## Crystals of three elements: mean nearest-neighbour distance and formation energy

Below are the mean nearest-neighbour distance and formation energy of 11 crystals of three elements. The calculations used PET-OMat-S as implemented in UPET.

| crystal | structure | mean nearest-neighbour distance (Å) | formation energy (eV/atom) |
|---|---|---|---|
| CoBC | P-6m2 | 1.845 | 0.280 |
| Si3Ge10Sn3 | Imm2 | 2.475 | 0.054 |
| Mn2FeCo | F-43m | 2.447 | 0.044 |
| FeCoPt2 | F-43m | 2.639 | 0.028 |
| TiAl2Ag | R3m | 2.809 | −0.070 |
| Ga3In4N7 | R3m | 2.049 | −0.129 |
| Al4AsP3 | Pm-3m | 2.569 | −0.292 |
| Ni3PdSi8 | Pm-3m | 2.376 | −0.302 |
| WMoN2 | R3 | 2.174 | −0.382 |
| Cd2HgS3 | P3m1 | 2.575 | −0.472 |
| InPd5P | P4/mmm | 2.546 | −0.559 |

The mean nearest-neighbour distance ranges from 1.845 Å for CoBC to 2.809 Å for TiAl2Ag. In this table the mean nearest-neighbour distance and the formation energy show no clear relation.